## Density, volume per atom and formation energy for a set of crystals that contain silicon

Calculations with PBEsol in VASP 6.6.1 have given us the density, volume per atom and formation energy of 12 crystals that contain silicon, which are set out in the table below. The mean atomic mass depends only on the formula, so it is not an outcome of the calculations.

```
crystal             density (g/cm³)  mean atomic mass (u)  volume per atom (Å³)  formation energy (eV/atom)
BaAl2Si2O8 (P-3)                3.3                 28.88                14.690                       -3.09
LuScSi2O7 (C2/m)                4.9                 35.28                11.992                       -3.29
Ti3NbSi8 (Pmm2)                 4.5                 38.43                14.084                       -0.63
Ni3RuSi8 (C2/m)                 5.2                 41.82                13.422                       -0.46
CoPd2RuSi8 (P4mm)               5.7                 49.79                14.630                       -0.40
Ti2TaVSi6Ge2 (C2)               6.3                 53.45                13.985                       -0.54
W3SiO8 (Immm)                   9.6                 58.97                10.159                       -2.11
Si5Sn3 (Amm2)                   4.1                 62.07                24.950                        0.15
Hf3Ti3Si2C4 (P3m1)              8.3                 65.27                13.026                       -0.90
MgSiSb2 (P4/mmm)                5.5                 73.98                22.211                        0.16
HfTiWMoSi4 (Pmm2)               8.5                 77.31                15.054                       -0.38
ZnSiSb2 (I-42d)                 5.2                 84.25                27.162                        0.06
```

On the whole, crystals with a higher formation energy also tend to have a larger volume per atom, although the trend is not without exceptions. This tendency does not hold everywhere. Ni3RuSi8 has a higher formation energy than BaAl2Si2O8 (-0.46 eV/atom against -3.09 eV/atom), yet its volume per atom of 13.422 Å³ is smaller than the 14.690 Å³ of BaAl2Si2O8. A further exception appears in the comparison of MgSiSb2 with ZnSiSb2, where the higher formation energy belongs to MgSiSb2 (0.16 eV/atom as opposed to 0.06 eV/atom) even though the volume per atom of MgSiSb2, 22.211 Å³, is smaller than that of ZnSiSb2, 27.162 Å³. Among these crystals, ZnSiSb2 has the largest volume per atom, at 27.162 Å³, while W3SiO8 has the smallest, at 10.159 Å³. The 3 crystals that contain oxygen have a mean volume per atom of 12.280 Å³, against 17.614 Å³ for the remaining ones.